# Crystals of three elements: elastic constant C12 and formation energy

The table lists elastic constant C12 and formation energy for 7 crystals of three elements, calculated with SevenNet-0 in SevenNet 0.13.0.

```
crystal,C12 (GPa),formation energy (eV/atom)
Ag2AuSn3 (P6_3/mmc),72.92,-0.0837
MnFeCo2 (P4mm),257.57,-0.0098
TiCrC2 (R-3m),170.39,-0.4477
Cd3SnO (Pm-3m),63.15,-0.1991
Ti4CrN5 (R-3m),210.86,-1.4748
HfAgSn (half-Heusler),76.73,0.2037
ZrNiSn (P-62m),113.89,-0.6032
```

Across the table, formation energy and elastic constant C12 vary without a clear relation. Mean formation energy: -0.1706 eV/atom for the 4 crystals that contain tin, -0.6441 eV/atom for the rest. At 0.2037 eV/atom, the formation energy of HfAgSn is the highest formation energy in the table. At -1.4748 eV/atom, that of Ti4CrN5 is the lowest formation energy.